# Change in volume per atom, substitution energy and distance to the site's neighbours for a set of germanium-doped crystals

Here we look at 11 germanium-doped crystals. For each one, the change in volume per atom, substitution energy and distance to the site's neighbours were calculated with PET-MAD-S 1.6, using UPET 0.3.1.

```
crystal,crystal structure,defect,change in volume (%),substitution energy (eV),mean distance to neighbours (Å)
Al5GaSb2P4,Cm,"Ge-doped, cell of 24 atoms",-2.126,0.74,2.42
Nb3Sb,Pm-3n,"Ge-doped, cell of 32 atoms",-0.840,0.14,2.90
CaAl2,cubic Laves,"Ge-doped, cell of 24 atoms",-0.513,-0.27,2.88
Cu3AsS4,P-43m,"Ge-doped, cell of 32 atoms",-0.440,-1.25,2.27
Al5Mo,R-3c,"Ge-doped, cell of 36 atoms",0.016,0.71,2.78
Hf2GaSb3,P-4m2,"Ge-doped, cell of 24 atoms",0.102,0.15,2.89
Sc2AlSi2,P4/mbm,"Ge-doped, cell of 30 atoms",0.110,0.71,2.65
Ta2Si,I4/mcm,"Ge-doped, cell of 24 atoms",0.502,0.82,2.64
AlInSbP,R3m,"Ge-doped, cell of 28 atoms",0.962,1.20,2.55
AlP,wurtzite,"Ge-doped, cell of 36 atoms",1.109,2.74,2.39
AlGa10InAs2P10,P1,"Ge-doped, cell of 24 atoms",1.317,1.11,2.40
```

In most cases, a crystal whose change in volume per atom is larger also has a higher substitution energy. Compared with Ge-doped Al5GaSb2P4, Ge-doped Cu3AsS4 has the larger change in volume per atom (−0.440 % against −2.126 %), yet its substitution energy of −1.25 eV is lower than the 0.74 eV of Ge-doped Al5GaSb2P4. Splitting the table in two is useful here: the 4 crystals that contain phosphorus average 1.45 eV in substitution energy, and the others average 0.14 eV. The defect energies are for neutral defects, with atoms exchanged with the pure elements.